## Calculated surface energy and mean nearest-neighbour distance for films that contain nitrogen

Here we look at 6 films that contain nitrogen. For each one the table gives surface energy and mean nearest-neighbour distance, calculated with PBE using the unnamed plane-wave code.

```
crystal          crystal structure    film  surface energy (J/m²)  mean nearest-neighbour distance (Å)
AlGaAsN(11-20)                P3m1  10.8 Å                 -0.049                               2.0291
NbN(11-20)               NiAs type   6.0 Å                  2.491                               2.0761
WN(11-20)                  WC type   5.7 Å                  1.631                               2.1063
TaNb2N3(10-10)                 R32   4.4 Å                  2.954                               2.1069
Sc3GaIn2N6(100)               C2/m  14.5 Å                  1.661                               2.1551
Sr4In2PN(010)                 Amm2   3.9 Å                  0.551                               2.6778
```

Knowing the mean nearest-neighbour distance of a crystal here tells us little about its surface energy. The two are not clearly related. Compare WN(11-20) with TaNb2N3(10-10). With a mean nearest-neighbour distance of 2.1063 Å and 2.1069 Å, the two are close. With a surface energy of 1.631 J/m² and 2.954 J/m², they are not.